Effective hole mass and volume per atom of crystals that contain zirconium

For 13 crystals that contain zirconium, the effective hole mass and volume per atom were calculated with PBE using VASP 6.6.1, and the results are collected in the table. We expected PBE to overestimate the volumes slightly, and therefore to give densities slightly below measured values. We did not determine whether every crystal in the list can be made. Some of them exist only on paper, and calculations of this kind do not decide the question.

| crystal | hole mass (mₑ) | volume per atom (Å³) |
|---|---|---|
| Zr3SiGe2N8 (C2) | 0.9 | 12.843 |
| Ba4ZrHf3S2O10 (P4mm) | 0.6 | 16.598 |
| BaSrZrSnO6 (Pmm2) | 1.2 | 14.565 |
| Sc2ZrHfO7 (Cmc2_1) | 1.5 | 13.263 |
| Zr3TiSe8 (Amm2) | 0.3 | 29.543 |
| ZrHf2MoO8 (Amm2) | 1.7 | 10.953 |
| ZrHfSnO6 (P3m1) | 1.0 | 11.158 |
| ZrSnO4 (Cmmm) | 1.8 | 12.900 |
| Zr3N4 (Fd-3m) | 0.6 | 13.742 |
| Ba2ZrTiO6 (P4/mmm) | 1.3 | 14.043 |
| ZrSn2PbO6 (P4/mmm) | 0.5 | 15.009 |
| BaSrZr2O6 (Cmmm) | 1.3 | 14.795 |
| ZrSi2SnO8 (Immm) | 1.7 | 10.395 |

A larger volume per atom tended to go with a smaller effective hole mass in this set. Against this tendency, Ba2ZrTiO6 had a larger volume per atom than Zr3SiGe2N8 (14.043 Å³ against 12.843 Å³) but an effective hole mass that was larger (1.3 mₑ against 0.9 mₑ). ZrSnO4 gave the largest effective hole mass of all the crystals listed (1.8 mₑ), and Zr3TiSe8 gave the smallest effective hole mass (0.3 mₑ). With a volume per atom of 15.009 Å³ for ZrSn2PbO6 and 14.795 Å³ for BaSrZr2O6, the two crystals were close in volume per atom, yet their effective hole mass came out clearly apart, at 0.5 mₑ and 1.3 mₑ. Among the crystals in the table, 10 contain oxygen. Their mean effective hole mass came to 1.3 mₑ, while the remaining crystals averaged 0.6 mₑ.